Computed minimum direct gap and effective hole mass across crystals of space group Amm2

The table below lists the minimum direct gap and effective hole mass of 7 crystals of space group Amm2. I calculate all values with AM05 in SIESTA.

```
crystal,minimum direct gap (eV),hole mass (mₑ)
PbTiO3,2.2,0.45
NbPb2BiO6,1.8,0.61
Li2NbSbO6,1.3,2.59
CaTiO3,2.8,1.25
BaTiO3,2.6,1.17
KLaZr2O6,3.3,1.40
Al4AsP3,1.4,0.30
```

The minimum direct gap ranges from 1.3 eV for Li2NbSbO6 up to 3.3 eV for KLaZr2O6. Sorting by minimum direct gap does not bring the effective hole mass into any clear order in this set.